## Films that contain calcium: minimum direct gap, ionisation energy and electron affinity

Here are 15 films that contain calcium with their minimum direct gap, ionisation energy and electron affinity, all calculated with HSE06@PBE in GPAW 26.7.0. I relaxed the crystal structures beforehand with r2SCAN, a different method from the one behind these values.

```
crystal          crystal structure                     film  minimum direct gap (eV)  ionisation energy (eV)  electron affinity (eV)
CaMoO4(001)                 I4_1/a                    8.5 Å                    5.242                    8.58                    3.34
CaSO4(100)                    Cmcm                   10.5 Å                    7.585                    8.72                    1.25
CaZn2P2(10-11)               P-3m1                    6.1 Å                    1.756                    5.33                    3.58
SrCaZn4P4(010)                C2/m                    6.0 Å                    1.625                    4.54                    2.99
CaF2(010)                   Pmc2_1                    8.3 Å                    7.970                    9.71                    1.74
Ca2PbO4(010)                  Pbam                    4.9 Å                    3.214                    6.08                    2.94
CaCl2(111)                fluorite                    7.6 Å                    6.820                    8.34                    1.87
Ca2TeSe(11-20)                 R3m                    9.5 Å                    3.236                    5.70                    2.50
CaH2(010)                     Pnma                    3.5 Å                    5.035                    6.18                    1.32
CaBe2As2(11-20)              P-3m1                    5.8 Å                    1.827                    4.54                    3.10
Ca4Bi2O(100)                I4/mmm                    9.4 Å                    0.650                    3.27                    2.62
CaLaAlO4(100)                 I4mm                    5.6 Å                    3.407                    5.04                    1.63
CaClF(11-20)              P6_3/mmc                    5.9 Å                    6.352                    7.73                    1.37
SrCaTe2(001)                     –  13 Å, Ca at the surface                    2.716                    5.34                    2.63
CaC2(110)                   I4/mmm                   16.2 Å                    2.889                    5.81                    3.09
```

On the whole, the minimum direct gap rises with the ionisation energy: where the ionisation energy is higher, the minimum direct gap tends to be larger too. CaC2(110) and CaLaAlO4(100) go against this: CaC2(110) has the higher ionisation energy (5.81 eV against 5.04 eV), yet its minimum direct gap is smaller, 2.889 eV against 3.407 eV. Ca4Bi2O(100) has the smallest minimum direct gap, 0.650 eV, and CaF2(010) the largest, 7.970 eV.